Volume per atom and density of crystals of two elements

Using PBEint in GPAW, volume per atom and density were calculated for 7 crystals of two elements, and the table gives the results. The column of mean atomic mass follows from the formula alone.

```
crystal            volume per atom (Å³)  mean atomic mass (u)  density (g/cm³)
CdSe (wurtzite)                   28.59                 95.69            5.558
SnSe2 (CdI2 type)                 28.59                 92.22            5.356
GaAs (wurtzite)                   23.29                 72.32            5.156
HfS2 (CdI2 type)                  23.16                 80.87            5.799
GaP (wurtzite)                    20.82                 50.35            4.016
GaN (wurtzite)                    11.93                 41.87            5.827
AlN (wurtzite)                    10.60                 20.49            3.211
```

Crystals with a larger volume per atom mostly have a higher mean atomic mass as well, though not without exceptions. GaAs runs against this: its volume per atom is larger than that of HfS2 (23.29 Å³ against 23.16 Å³), yet its mean atomic mass, 72.32 u, is lower than the 80.87 u of HfS2. In the series GaN 11.93 Å³, GaP 20.82 Å³, GaAs 23.29 Å³, one element is replaced by the next one down its group each time, and the volume per atom increases at each step.